**Crystals of space group Pm that contain phosphorus: mean nearest-neighbour distance and density**

For 11 crystals of space group Pm that contain phosphorus I have computed the mean nearest-neighbour distance and density with PBE, using GPAW 26.7.0. The results are collected in the table below. Unlike the other columns, the mean atomic mass requires no calculation of the kind described here, since it is fixed by the formula.

| crystal | mean atomic mass (u) | mean nearest-neighbour distance (Å) | density (g/cm³) |
|---|---|---|---|
| Si5GeP8 | 32.92 | 2.26 | 2.634 |
| Al4AsP2N | 32.35 | 2.17 | 2.904 |
| AgB3P3 | 33.32 | 1.85 | 3.259 |
| Al3InAs2P2 | 50.94 | 2.43 | 3.605 |
| AlGa2InAsP3 | 56.14 | 2.43 | 4.043 |
| BeGeAsP | 46.88 | 2.27 | 4.077 |
| AuB3P3 | 46.05 | 1.86 | 4.571 |
| AlIn3As3P | 78.40 | 2.54 | 4.826 |
| In3SbAsP | 95.35 | 2.66 | 5.199 |
| In3BiAsP | 109.89 | 2.67 | 5.796 |
| ZrHfIrP | 123.23 | 2.60 | 11.335 |

- Of the crystals in the table, In3BiAsP has the largest mean nearest-neighbour distance, 2.67 Å, and AgB3P3 the smallest, 1.85 Å.
- Looking down the table, I see that the crystals with a higher mean atomic mass mostly show a larger mean nearest-neighbour distance too.
- A counterexample: AgB3P3 (mean atomic mass 33.32 u, mean nearest-neighbour distance 1.85 Å) and Al4AsP2N (mean atomic mass 32.35 u, mean nearest-neighbour distance 2.17 Å). The mean atomic mass of AgB3P3 is higher, yet its mean nearest-neighbour distance is smaller.

PBE usually gives volumes slightly larger than measured, and so densities slightly too low.